This table reports the bulk modulus and formation energy of 16 crystals of two elements, calculated with PET-OMAD-S using UPET.

```
crystal    structure  bulk modulus (GPa)  formation energy (eV/atom)
BN          wurtzite               365.2                       −1.37
MgTe        wurtzite                36.2                       −0.83
ZrIr3     Cu3Au type               262.6                       −0.74
GaPt           P2_13               180.9                       −0.65
ZnPt          P4/mmm               186.8                       −0.57
Pt3Sn     Cu3Au type               205.2                       −0.40
RbN3          P4/mmm                20.3                       −0.24
Ta3Sn          Pm-3n               179.2                       −0.09
Al5Ag3        P4/mmm                93.2                       −0.02
Si7Ge3          Imm2                81.1                        0.01
MgAl2    cubic Laves                63.9                        0.01
CuIr          P4/nmm               239.5                        0.05
AgPt          P4/mmm               181.4                        0.07
HfNb2          P-3m1               123.0                        0.08
Si3C5          P-43m               232.4                        0.14
YNb          WC type                83.6                        0.48
```

Comparing the formation energy with the bulk modulus across the table reveals no systematic trend.